# Minimum optical phonon frequency and bulk modulus for a set of crystals that contain tellurium

Each row is one of 11 crystals that contain tellurium. The columns give the minimum optical phonon frequency and bulk modulus. These are calculated values, obtained with PBEsol in VASP.

| crystal | structure | min. optical phonon at Γ (cm⁻¹) | bulk modulus (GPa) |
|---|---|---|---|
| BaTe3 | P-42_1m | 11 | 33.1 |
| Mg3Te2S | I-4m2 | 45 | 41.9 |
| In3Te2S | P-3m1 | 61 | 50.9 |
| Bi2TeO2 | I4/mmm | 55 | 80.8 |
| BaAl2Te4 | I422 | 26 | 25.8 |
| Zn6Te5Se | Cm | 42 | 52.6 |
| TlSbTe2 | R-3m | 52 | 36.6 |
| Ba4Te3Se | Pm-3m | 42 | 33.7 |
| Ga2Cu2TeS3 | C2 | 69 | 76.6 |
| TiPbTeO2 | P4mm | 70 | 95.7 |
| CaPbTe2 | R-3m | 61 | 42.4 |

Sorting by minimum optical phonon frequency roughly sorts by bulk modulus too. Crystals with a higher minimum optical phonon frequency mostly have a higher bulk modulus. TlSbTe2 is an exception. Its minimum optical phonon frequency is higher than that of Zn6Te5Se (52 cm⁻¹ against 42 cm⁻¹). Yet its bulk modulus is lower: 36.6 GPa against 52.6 GPa. Among these crystals, the bulk modulus of TiPbTeO2 is highest, at 95.7 GPa. The bulk modulus of BaAl2Te4 is lowest, at 25.8 GPa.